The table lists the effective hole mass and minimum direct gap of 14 crystals that contain oxygen. All values were calculated with SCAN in VASP 6.6.1. Relaxation of the structures was done separately, with r2SCAN.

| crystal | hole mass (mₑ) | minimum direct gap (eV) |
|---|---|---|
| LaGeNO2 (I2_12_12_1) | 1.25 | 0.375 |
| Ge3PbO8 (C2/m) | 1.45 | 0.827 |
| Sr2TiPbO6 (P4/mmm) | 0.52 | 1.371 |
| Ge3Sn9O16 (C222) | 1.30 | 1.796 |
| Ca2PbO4 (Pbam) | 1.81 | 2.065 |
| HfSiGe2O8 (C2/m) | 1.57 | 3.022 |
| Ti2SnPb3O9 (Cm) | 0.66 | 3.038 |
| YSbO4 (I4_1/amd) | 1.80 | 3.048 |
| HfSiSn2O8 (C2/m) | 1.69 | 3.072 |
| Ba4NbInO8 (C2/m) | 1.78 | 3.259 |
| YNbO4 (P2/c) | 1.78 | 4.123 |
| KHf2BiO6 (Amm2) | 1.77 | 4.255 |
| LuHf2TaO8 (I-4) | 1.94 | 4.390 |
| MgSO4 (Cmcm) | 2.12 | 6.636 |

As a rule, a larger effective hole mass comes with a larger minimum direct gap here, with some exceptions. Compare Ca2PbO4 and HfSiSn2O8. The effective hole mass is 1.81 mₑ for Ca2PbO4 and 1.69 mₑ for HfSiSn2O8, so Ca2PbO4 has the larger effective hole mass. Still, its minimum direct gap of 2.065 eV is smaller than the 3.072 eV of HfSiSn2O8. In the table, 4 crystals contain germanium. Their mean minimum direct gap is 1.505 eV, compared with 3.526 eV for the rest. The largest minimum direct gap belongs to MgSO4 (6.636 eV), the smallest minimum direct gap to LaGeNO2 (0.375 eV).